## Comparing cadmium-doped crystals by substitution energy, distance to the site's neighbours and change in volume per atom

The table brings together 7 cadmium-doped crystals and their substitution energy, distance to the site's neighbours and change in volume per atom, every figure the result of a calculation with PET-MAD-S 1.6, run in UPET.

```
crystal     crystal structure                      defect  substitution energy (eV)  mean distance to neighbours (Å)  change in volume (%)
ScGaInSb3                I4mm  Cd-doped, cell of 30 atoms                       0.3                           2.9621                  -0.3
InPd                     R-3m  Cd-doped, cell of 32 atoms                       0.3                           2.9762                  -0.3
ScInCu2               Heusler  Cd-doped, cell of 32 atoms                       0.5                           2.7424                  -0.1
Ti4O5                    I4/m  Cd-doped, cell of 36 atoms                       3.8                           2.2318                   2.3
AlGaIn2As4               Pmm2  Cd-doped, cell of 32 atoms                       0.7                           2.6168                   1.0
AuPd                   P4/nmm  Cd-doped, cell of 32 atoms                      -1.2                           2.8407                   0.6
Li                        hcp  Cd-doped, cell of 48 atoms                      -0.8                           2.9864                  -1.7
```

A larger change in volume per atom tends to go with a smaller distance to the site's neighbours in this table. The comparison of Cd-doped AuPd with Cd-doped ScInCu2 goes against the trend. With 0.6 % to -0.1 %, Cd-doped AuPd has the larger change in volume per atom, but with 2.8407 Å to 2.7424 Å, its distance to the site's neighbours is the larger of the two. No crystal in the table has a change in volume per atom above that of Cd-doped Ti4O5, which comes to 2.3 %, and none falls below that of Cd-doped Li, at -1.7 %. All defects considered are neutral. Their energies are given for atoms swapped with the pure elements.